In-plane Young's modulus and density of states near the Fermi level of sheets that contain selenium

The table below lists the in-plane Young's modulus and density of states near the Fermi level of 8 sheets that contain selenium, as calculated with r2SCAN in VASP.

| crystal | in-plane Young's modulus (N/m) | DOS within 0.2 eV of the Fermi level (states/eV per atom) |
|---|---|---|
| TiTeSe | 65.41 | 0.39 |
| TaSeS | 104.09 | 0.79 |
| GaAgSeS | 20.02 | 0.68 |
| SnTeSe | 46.14 | 0.59 |
| Nb2Se3S | 88.45 | 0.74 |
| PtSeS | 80.74 | 0.77 |
| Re2SeS3 | 93.41 | 0.28 |
| TaWSeS3 | 123.86 | 0.41 |

Within this table, the density of states near the Fermi level gives no clear indication of the in-plane Young's modulus. The lowest density of states near the Fermi level is obtained for Re2SeS3, with 0.28 states/eV per atom, and the highest for TaSeS, with 0.79 states/eV per atom.